## Calculated values of surface energy, minimum direct gap and mean nearest-neighbour distance for films with (010) faces that contain selenium

The table below lists the surface energy, minimum direct gap and mean nearest-neighbour distance of 11 films with (010) faces that contain selenium, as they were calculated with r2SCAN in VASP.

| crystal | crystal structure | film | surface energy (J/m²) | minimum direct gap (eV) | mean nearest-neighbour distance (Å) |
|---|---|---|---|---|---|
| Na2SeO4(010) | Fddd | 10.4 Å | 0.43 | 4.097 | 1.837 |
| Zn3SeS2(010) | Imm2 | 5.8 Å | 0.57 | 2.581 | 2.297 |
| MgZn2Se3(010) | Imm2 | 18.3 Å | 0.42 | 2.479 | 2.446 |
| LiInSe2(010) | Pna2_1 | 8.4 Å | 0.43 | 2.345 | 2.520 |
| Zn5TeSeS3(010) | Imm2 | 3.9 Å | 0.35 | 2.270 | 2.306 |
| ZrHfSe4(010) | P2_1/m | 4.0 Å | 0.31 | 1.857 | 2.533 |
| Cd2TeSe(010) | Pmn2_1 | 8.9 Å | 0.27 | 1.702 | 2.677 |
| Pb5Se2S3(010) | Immm | 12.2 Å | 0.18 | 1.571 | 2.773 |
| Ge6TeSe5(010) | Cm | 5.9 Å | 0.32 | 1.360 | 2.440 |
| InCuSeS(010) | Cc | 11.9 Å | 0.45 | 0.778 | 2.351 |
| Sn3Te2Se(010) | C2/m | 13.1 Å | 0.20 | 0.696 | 2.889 |

Among the crystals of the table, Zn3SeS2(010) had the highest surface energy, at 0.57 J/m², and Pb5Se2S3(010) the lowest, at 0.18 J/m². The mean nearest-neighbour distance and the surface energy largely ran against each other: a larger mean nearest-neighbour distance usually came with a lower surface energy.

An exception was found in LiInSe2(010) and Zn5TeSeS3(010). Although the mean nearest-neighbour distance was larger for LiInSe2(010) (2.520 Å) than for Zn5TeSeS3(010) (2.306 Å), the surface energy of LiInSe2(010) was higher: 0.43 J/m² against 0.35 J/m². The mean surface energy was 0.45 J/m² for the 3 crystals that contain zinc and 0.32 J/m² for the others. The crystals Zn3SeS2(010) and Zn5TeSeS3(010) had nearly the same mean nearest-neighbour distance, 2.297 Å and 2.306 Å, but clearly different values of the surface energy: 0.57 J/m² and 0.35 J/m².